PBEsol calculations in the unnamed code supplied the electronic permittivity, band gap, shear modulus and Debye temperature of the 12 crystals that contain magnesium in the following table.

| crystal | electronic relative permittivity | band gap (eV) | shear modulus (GPa) | elastic Debye temperature (K) |
|---|---|---|---|---|
| Mg3ZnSi2O8 (R-3m) | 3.3 | 3.655 | 108 | 807 |
| MgO (wurtzite) | 3.1 | 3.359 | 41 | 561 |
| CaMgSn2O6 (R3) | 4.0 | 2.731 | 65 | 501 |
| MgNb2O6 (C2/m) | 4.5 | 3.911 | 47 | 461 |
| Ca2Mg4TeS5 (C2/m) | 6.0 | 1.583 | 42 | 439 |
| MgSe (rock salt) | 6.7 | 1.776 | 44 | 391 |
| MgTa2O6 (C2/m) | 4.2 | 4.444 | 48 | 373 |
| Mg2ZnHgS4 (I-42m) | 5.7 | 1.694 | 20 | 265 |
| MgBe4CdTe6 (P3) | 7.4 | 2.016 | 25 | 250 |
| CaMgSe2 (C2/m) | 5.0 | 2.067 | 12 | 214 |
| MgGa2Te2Se2 (C2) | 8.2 | 1.455 | 17 | 205 |
| Ca3MgSe4 (Imm2) | 4.8 | 1.987 | 12 | 205 |

MgTa2O6 shows the largest band gap in the table (4.444 eV), MgGa2Te2Se2 the smallest (1.455 eV). Sorting the table by electronic permittivity shows the band gap decreasing for the most part.

A departure from this is found for MgTa2O6 and MgO. Although the electronic permittivity of MgTa2O6 is higher (4.2 versus 3.1), its band gap is larger (4.444 eV versus 3.359 eV). For the 5 crystals that contain oxygen, the mean band gap comes to 3.620 eV. The remaining crystals average 1.797 eV. It should be borne in mind that these calculations say nothing about whether every crystal listed can be synthesised. Some are known only on paper.